How point defects in crystals that contain titanium compare in maximum gap near the Fermi level and maximum atomic spin moment

Each of the 12 point defects in crystals that contain titanium in this table comes with its maximum gap near the Fermi level and maximum atomic spin moment, as calculated with PBEsol in VASP.

```
crystal     crystal structure                        defect  max. gap near the Fermi level (eV)  max. spin moment of an atom (μB)
ZrHf2TiO8                  Pm    In-doped, cell of 24 atoms                                 2.9                             0.278
TiSi5N8                    Pm     C-doped, cell of 28 atoms                                 1.4                             0.315
Ti4Bi2O11                C2/m     V-doped, cell of 34 atoms                                 1.7                             0.757
TiO2                 P4_2/mnm  Ti vacancy, cell of 23 atoms                                 1.7                             0.768
HfTiO4                 P2_1/m     P-doped, cell of 48 atoms                                 1.4                             0.162
TiP2O7                   Pa-3    Si-doped, cell of 40 atoms                                 2.9                             0.152
CdTiO3                    R-3                       8.33% N                                 2.0                             0.467
Sr2TiO4                I4/mmm     V-doped, cell of 35 atoms                                 1.5                             0.752
ZrTiSi2O8                  Pm                       6.25% N                                 2.6                             0.527
TiSiC2                   P3m1                      11.1% Bi                                 0.8                             0.103
Sr3ZrTi2O9              P-3m1    Bi-doped, cell of 45 atoms                                 1.2                             0.192
Zr2TiGeO8                  Cm                       12.5% N                                 2.2                             0.481
```

In this table, maximum atomic spin moment and maximum gap near the Fermi level show no clear connection.